# Data set on crystals that contain nitrogen, with density and mean nearest-neighbour distance

This entry records density and mean nearest-neighbour distance of 12 crystals that contain nitrogen. The values were calculated with PET-OMAD-S, using UPET. The mean atomic mass came from the formula, not from the calculations.

```
crystal            density (g/cm³)  mean atomic mass (u)  mean nearest-neighbour distance (Å)
LiCNO (R3m)                   1.89                    12                                 1.44
B6Sb2PN3 (P31m)               4.98                    32                                 1.75
B4P3N (P-43m)                 3.10                    19                                 1.78
ZnN (zinc blende)             5.74                    40                                 1.95
Ta3NbV2N6 (P321)             10.76                    68                                 2.05
GaIn5N6 (P3m1)                6.78                    61                                 2.10
Sc4Al3N7 (C2/m)               4.27                    26                                 2.10
Sc3AlN4 (P2_1/m)              4.33                    27                                 2.16
Sc5InN6 (Cmmm)                5.15                    35                                 2.22
TaNb3C2N2 (Pmm2)              9.68                    64                                 2.23
Zr2Hf3C2N3 (R3m)             10.94                    78                                 2.26
Re3N (P-6m2)                 19.66                   143                                 2.28
```

A tendency showed between density and mean nearest-neighbour distance: the two mostly rose together. Against this tendency, Ta3NbV2N6 had a higher density than Sc5InN6 (10.76 g/cm³ and 5.15 g/cm³) but a smaller mean nearest-neighbour distance (2.05 Å and 2.22 Å).